For 15 crystals of three elements, the maximum atomic spin moment and density of states near the Fermi level were computed with LDA using VASP 6.6.1, and the results are collected in the following table.

```
crystal                    max. spin moment of an atom (μB)  DOS within 0.2 eV of the Fermi level (states/eV per atom)
Fe2CoPt (Pmmm)                                        1.976                                                       1.54
CoRuAs (P4/nmm)                                       0.360                                                       1.39
Al2Co3Rh3 (P-6m2)                                     0.000                                                       1.21
InFeO3 (P6_3/mmc)                                     2.199                                                       0.65
VWS4 (P-6m2)                                          0.000                                                       0.49
VSeS (P3m1)                                           0.000                                                       0.74
MnCrTe2 (Pnnm)                                        2.862                                                       0.87
BiFeO3 (cubic perovskite)                             2.322                                                       0.55
Re2TeS3 (P3m1)                                        0.000                                                       0.81
Mn3Fe3Pb2 (P-6m2)                                     1.821                                                       0.81
Zr2VN3 (I4/mmm)                                       0.000                                                       0.57
ZrVN2 (P4/mmm)                                        0.000                                                       0.73
Mn3Fe3Si2 (P-6m2)                                     0.941                                                       1.53
FeCo2Ni (P4/mmm)                                      2.308                                                       1.17
Co3Cu3Sb2 (P4mm)                                      0.000                                                       0.84
```

BiFeO3 and FeCo2Ni have nearly the same maximum atomic spin moment (2.322 μB and 2.308 μB) but clearly different densities of states near the Fermi level (0.55 states/eV per atom and 1.17 states/eV per atom). Within this set, the density of states near the Fermi level cannot be inferred from the maximum atomic spin moment in any clear way. The mean maximum atomic spin moment is 1.928 μB among the 6 crystals that contain iron and 0.358 μB among those that do not.